The table below lists the formation energy and band gap of 14 crystals that contain phosphorus, as calculated with PBE+D3(BJ) in CP2K 2026.2. Unlike the other columns, the mean atomic mass was not calculated but derived from the formula.

```
crystal,structure,formation energy (eV/atom),mean atomic mass (u),band gap (eV)
Hg2PI,P3m1,-0.12,140,0.00
In4Sb2AsP,P-42m,-0.09,101,0.00
In5SbAs2P2,Imm2,-0.15,91,0.00
In4As3P,Cm,-0.16,89,0.00
P2Te3,Pnma,0.19,89,0.15
In5AsP4,Imm2,-0.22,77,0.30
Al2In2SbAs2P,Pmm2,-0.23,73,0.54
GaIn2AsP2,I-4m2,-0.25,73,0.34
Ga4As3P,P-4m2,-0.34,67,0.63
GaIn2P3,P3m1,-0.27,65,0.50
Zn3P2,Pn-3m,0.03,52,0.00
Al5SbAs2P2,R3m,-0.40,47,0.33
P2S3,Pnma,-0.16,32,0.71
AlP3N4,P-6m2,0.16,22,0.00
```

In general, the higher the formation energy, the smaller the band gap, with some exceptions. One departure from the trend concerns P2S3 and Al5SbAs2P2. With a formation energy of −0.16 eV/atom, P2S3 lies above Al5SbAs2P2 at −0.40 eV/atom, but its band gap, 0.71 eV, is larger than that of Al5SbAs2P2, 0.33 eV. Taking separately the 3 crystals that contain gallium, one obtains a mean band gap of 0.49 eV. The other crystals give a mean of 0.18 eV. It should be stated that calculations of this kind do not establish whether all of these crystals can be made, and some of them exist only on paper.